## Debye temperature, minimum optical phonon frequency, maximum zone-centre phonon frequency without LO shift and elastic constant C11 of crystals that contain phosphorus

Here you find 7 crystals that contain phosphorus, each with its Debye temperature, minimum optical phonon frequency, maximum zone-centre phonon frequency without LO shift and elastic constant C11. These numbers come from optB88-vdW calculations run in CP2K.

\begin{tabular}{lrrrr}
\hline
crystal & elastic Debye temperature (K) & min. optical phonon at Γ (cm⁻¹) & max. phonon at Γ, no LO shift (cm⁻¹) & C11 (GPa) \\
\hline
NbP (I4\_1md) & 530 & 175.6 & 384.53 & 324.81 \\
Al2PN (P3m1) & 650 & 153.5 & 630.42 & 191.50 \\
Al4As3P (P-43m) & 424 & 104.0 & 390.42 & 111.32 \\
AlGa2As2P (I-4m2) & 374 & 100.8 & 379.86 & 132.00 \\
Al3As2P (I-4m2) & 435 & 95.9 & 422.72 & 140.06 \\
Al3BAs2P2 (P3m1) & 485 & 68.9 & 656.81 & 149.44 \\
AlIn2Sb2P (I-4m2) & 240 & 51.6 & 314.85 & 83.20 \\
\hline
\end{tabular}

Of all crystals here, AlIn2Sb2P comes out with the lowest Debye temperature, 240 K. At the other end is Al2PN, with 650 K. Crystals with a higher elastic constant C11 mostly have a higher Debye temperature as well. An exception: NbP has an elastic constant C11 of 324.81 GPa and Al2PN one of 191.50 GPa, so the elastic constant C11 of NbP is higher. Even so, the Debye temperature of NbP (530 K) is lower than that of Al2PN (650 K).